Calculated maximum atomic spin moment and gap between filled and empty levels of point defects in crystals that contain sulfur

Calculated values of maximum atomic spin moment and gap between filled and empty levels are reported here for 20 point defects in crystals that contain sulfur. They were obtained with VASP at the HSE06 level. Prior to these calculations, the geometries were optimised with PBE.

```
crystal     crystal structure                                                               defect  max. spin moment of an atom (μB)  gap between filled and empty levels (eV)
RbYS2                    R-3m                                          S vacancy, cell of 27 atoms                             0.000                                       0.6
RbLaS2                   R-3m  S vacancy, −2% biaxial strain in the (0001) plane, cell of 27 atoms                             0.001                                       0.3
AgBiP2S6                    –                                    Pb-doped, sheet, cell of 30 atoms                             0.057                                       0.4
HfS2                        –                                     I-doped, sheet, cell of 36 atoms                             0.059                                       0.1
Pt4Se7S                     –                                    Sb-doped, sheet, cell of 24 atoms                             0.111                                       0.5
Pt4SeS7                     –                                    Br-doped, sheet, cell of 36 atoms                             0.146                                       0.2
Sn3Se4S2                    –                                    Bi-doped, sheet, cell of 27 atoms                             0.159                                       0.3
GaS                         –                            Ga-on-S antisite, sheet, cell of 36 atoms                             0.185                                       0.3
MgZnSeS                  P3m1                                     H interstitial, cell of 37 atoms                             0.187                                       0.6
Zn3SeS2                    Cm                                            P-doped, cell of 36 atoms                             0.209                                       0.3
PtSn2Se2S4                  –                                     P-doped, sheet, cell of 27 atoms                             0.280                                       1.1
Hf3TeS5                     –                                    Bi-doped, sheet, cell of 36 atoms                             0.310                                       0.5
GeSeS                      Cc                                                               25% Ga                             0.314                                       0.7
PtS2                        –                                  Pt vacancy, sheet, cell of 35 atoms                             0.377                                       0.5
SrS                 rock salt                                            N-doped, cell of 32 atoms                             0.556                                       2.1
Ca4Al6SO12              I-43m                                         Al vacancy, cell of 45 atoms                             0.576                                       0.9
CrCuS2                    R3m                                           Br-doped, cell of 28 atoms                             3.255                                       0.0
ZnS                  wurtzite                                                             12.5% Fe                             3.534                                       3.0
Rb2MnS2                  Ibam                                                               25% Ba                             4.114                                       0.3
MnCr2S4                spinel                                         Mn vacancy, cell of 27 atoms                             4.365                                       0.0
```

The data do not reveal any clear connection between the maximum atomic spin moment and the gap between filled and empty levels. The maximum atomic spin moment ranges from 0.000 μB for the S vacancy in RbYS2 to 4.365 μB for the Mn vacancy in MnCr2S4.